### Crystals of space group P4/mmm that contain nitrogen, calculated elastic constant C44 and shear modulus

This table holds calculated elastic constant C44 and shear modulus for 10 crystals of space group P4/mmm that contain nitrogen. The method was MACE-MPA-0, and the program was MACE.

| crystal | C44 (GPa) | shear modulus (GPa) |
|---|---|---|
| TiTaCN | 140.1 | 177.49 |
| Hf5WN6 | 75.6 | 114.64 |
| YAlN2 | 111.6 | 111.40 |
| HfVN2 | 82.8 | 105.98 |
| GaInN2 | 130.9 | 105.55 |
| MnFe3N | 99.9 | 100.97 |
| ZrHfMo2N4 | 52.8 | 89.12 |
| NbSiCN | 43.4 | 78.35 |
| HfNbMo2N4 | 7.8 | 50.97 |
| Mg6Zn2BN | 20.8 | 30.16 |

- Of all entries, TiTaCN shows the highest elastic constant C44, 140.1 GPa. At the other end is HfNbMo2N4, with 7.8 GPa.
- A higher elastic constant C44 usually goes with a higher shear modulus in this table.
- Not all pairs follow the trend. GaInN2 has a higher elastic constant C44 than Hf5WN6 (130.9 GPa vs. 75.6 GPa). Its shear modulus is lower, though: 105.55 GPa vs. 114.64 GPa.